Table of effective electron mass and effective hole mass for crystals that contain nitrogen

The table below gives the effective electron mass and effective hole mass of 10 crystals that contain nitrogen. I calculated all values with LDA in SIESTA 5.4.2. Before these calculations, I relaxed the crystal structures with PBEsol. Not all of these crystals are necessarily possible to make, and calculations of this kind do not settle the question. Some exist only on paper.

| crystal | structure | electron mass (mₑ) | hole mass (mₑ) |
|---|---|---|---|
| InAlN2 | P3m1 | 0.157 | 0.432 |
| GaN | wurtzite | 0.175 | 0.408 |
| ScGa5N6 | R3 | 0.216 | 0.551 |
| AlIn2N3 | C2/c | 0.264 | 0.744 |
| ScAlInN3 | I4mm | 0.282 | 0.692 |
| YAl2InN4 | P2/m | 0.299 | 0.543 |
| AlN | wurtzite | 0.315 | 0.651 |
| Si2Ge3SnN8 | Pm | 0.325 | 1.327 |
| Sc2AlInN4 | R-3m | 0.504 | 0.633 |
| Al2BN3 | P6_3mc | 0.507 | 0.796 |

Al2BN3 has the largest effective electron mass in the table, at 0.507 mₑ, while InAlN2 has the smallest, at 0.157 mₑ. As a tendency, the effective hole mass and the effective electron mass rise together: the crystals whose effective hole mass is larger are mostly those whose effective electron mass is larger. AlIn2N3 does not fit this tendency: its effective hole mass is larger than that of Sc2AlInN4 (0.744 mₑ against 0.633 mₑ), yet its effective electron mass is smaller (0.264 mₑ against 0.504 mₑ).